Minimum direct gap, formation energy and density for crystals of space group P-3m1: calculated values

For 12 crystals of space group P-3m1, the minimum direct gap, formation energy and density were calculated with PBE, using VASP, and are collected in the following table. The column with the mean atomic mass is given by the formula alone and is not a calculated result.

\begin{tabular}{lrrrr}
\hline
crystal & minimum direct gap (eV) & mean atomic mass (u) & formation energy (eV/atom) & density (g/cm³) \\
\hline
K2NaCl3 & 5.0 & 34.6 & -1.92 & 2.0 \\
ScAl3O6 & 4.1 & 22.2 & -3.07 & 3.7 \\
BaLi2S2 & 3.1 & 43.1 & -1.61 & 3.1 \\
LuScIn2O6 & 2.2 & 54.6 & -2.50 & 6.6 \\
CaNb2Sn3O9 & 2.1 & 48.4 & -2.08 & 5.3 \\
Cs3Ta2NbO9 & 1.7 & 66.5 & -2.35 & 7.8 \\
ScGa3Cu4O8 & 1.3 & 39.8 & -1.57 & 5.6 \\
AlGaCu2S4 & 1.1 & 44.0 & -0.54 & 3.8 \\
Pb3TeSe2 & 0.6 & 151.2 & -0.51 & 7.9 \\
Ti2AlGa3O9 & 0.4 & 31.7 & -1.97 & 4.3 \\
Ge2SnTe3 & 0.3 & 107.8 & -0.14 & 6.2 \\
GePb2S3 & 0.3 & 97.2 & -0.42 & 6.6 \\
\hline
\end{tabular}

The minimum direct gap and the formation energy broadly run in opposite directions: the crystals with a larger minimum direct gap mostly have a lower formation energy. Against this tendency, K2NaCl3 has a larger minimum direct gap than LuScIn2O6 (5.0 eV against 2.2 eV) and still a higher formation energy (−1.92 eV/atom against −2.50 eV/atom).